In the following table I have gathered the lattice parameter c, lattice parameter b and volume per atom of 12 crystals of space group Ama2 that contain tellurium, which were obtained from PBEsol calculations carried out in VASP.

```
crystal      c (Å)  b (Å)  volume per atom (Å³)
MgAg2SiTe4  11.893   8.76                  30.5
GaAgTe2     12.327   8.83                  30.1
MgAg2GeTe4  12.416   8.92                  31.1
Cu2HgSiTe4  12.079   8.56                  27.5
Zn2AlCuTe4  12.073   8.53                  27.5
CdCu2GeTe4  12.150   8.62                  28.1
Cu2HgGeTe4  12.127   8.63                  28.2
CdCu2SiTe4  12.055   8.55                  27.4
ZnAg2SnTe4  12.570   8.92                  31.3
CdCu2SnTe4  12.342   8.76                  29.4
AlCuTe2     11.970   8.47                  27.0
GaInHgTe4   12.381   8.63                  33.0
```

At 33.0 Å³, the volume per atom of GaInHgTe4 is the largest in the table, whereas AlCuTe2 has the smallest volume per atom, with 27.0 Å³. Crystals with a larger lattice parameter b tend to have a larger volume per atom as well, although this is a general tendency and not a strict rule.

When GaAgTe2 and GaInHgTe4 are compared, the tendency is reversed: GaAgTe2 has the larger lattice parameter b, 8.83 Å against 8.63 Å, yet its volume per atom is smaller, 30.1 Å³ against 33.0 Å³. The 7 crystals that contain copper have a mean volume per atom of 27.9 Å³, compared with 31.2 Å³ for the rest.